The table below lists band gap and mean nearest-neighbour distance for 10 crystals of space group Pm. All values are calculated, using PBEsol in ABINIT.

```
crystal       band gap (eV)  mean nearest-neighbour distance (Å)
Zn3CdTe2Se2             0.6                               2.5176
Ga2In2SbAs2P            0.0                               2.4848
Ga2Sb2AsP3              0.0                               2.4106
AlGa3As2P2              1.2                               2.3807
Zn4SeS3                 1.8                               2.3307
NaNbO3                  2.0                               2.0132
MgZn3O4                 1.2                               1.9676
K2IClO6                 3.6                               1.8848
ZrHfTi2O8               3.5                               1.8839
Li4H8BrCl3O4            5.1                               1.4302
```

There is a rough inverse trend. A larger mean nearest-neighbour distance mostly comes with a smaller band gap. It doesn't hold for every pair. Zn3CdTe2Se2 has a mean nearest-neighbour distance of 2.5176 Å and Ga2Sb2AsP3 one of 2.4106 Å. Still, the band gap of Zn3CdTe2Se2 (0.6 eV) is larger than that of Ga2Sb2AsP3 (0.0 eV).